Crystals of space group Pmmm that contain silver: minimum optical phonon frequency, lattice parameter a and maximum zone-centre phonon frequency without LO shift

10 crystals of space group Pmmm that contain silver, minimum optical phonon frequency, lattice parameter a and maximum zone-centre phonon frequency without LO shift. All values calculated with PBEsol in the unnamed plane-wave code.

```
crystal     min. optical phonon at Γ (cm⁻¹)   a (Å)  max. phonon at Γ, no LO shift (cm⁻¹)
AgPtW3Mo3                               111  3.9480                                 233.8
NiAgPd4Sn2                               81  3.8805                                 209.3
CoCuAgSn                                 78  3.5048                                 217.9
Ta3AgPtW3                                52  3.4420                                 211.9
Nb3AgPtW3                                36  3.4216                                 237.4
In2CuAg                                  63  3.0216                                 141.2
ZnAgPt2                                  76  2.8234                                 202.5
Ag3Pt                                    77  2.8154                                 186.1
Al2CuAg                                  79  2.7729                                 284.1
CuAgRu2                                  96  2.6191                                 239.4
```

Maximum zone-centre phonon frequency without LO shift and lattice parameter a show no clear relation in this table. The mean lattice parameter a is 3.6039 Å among the 3 crystals that contain tungsten and 3.0625 Å among the others.